Results for crystals of space group Pmc2_1 that contain sulfur: minimum direct gaps

The table lists the minimum direct gaps of 6 crystals of space group Pmc2_1 that contain sulfur, as calculated at the HSE06 level with VASP. The crystal structures had been relaxed beforehand with PBEsol. The mean atomic mass is not a result of the calculations but follows directly from the chemical formula.

```
crystal  mean atomic mass (u)  minimum direct gap (eV)
LiHS                    13.34                     4.68
NaHS                    18.69                     4.29
KHS                     24.06                     4.14
Zn2SeS                  60.45                     2.96
AgHS                    46.98                     2.40
Cd2SeS                  83.96                     1.91
```

A larger minimum direct gap is, in most cases, accompanied by a lower mean atomic mass. Not every pair fits. For Zn2SeS the minimum direct gap is 2.96 eV and the mean atomic mass is 60.45 u. For AgHS they are 2.40 eV and 46.98 u. The mean atomic mass of Zn2SeS is higher, although its minimum direct gap is larger. The largest minimum direct gap in the table is found for LiHS (4.68 eV), and the smallest for Cd2SeS (1.91 eV).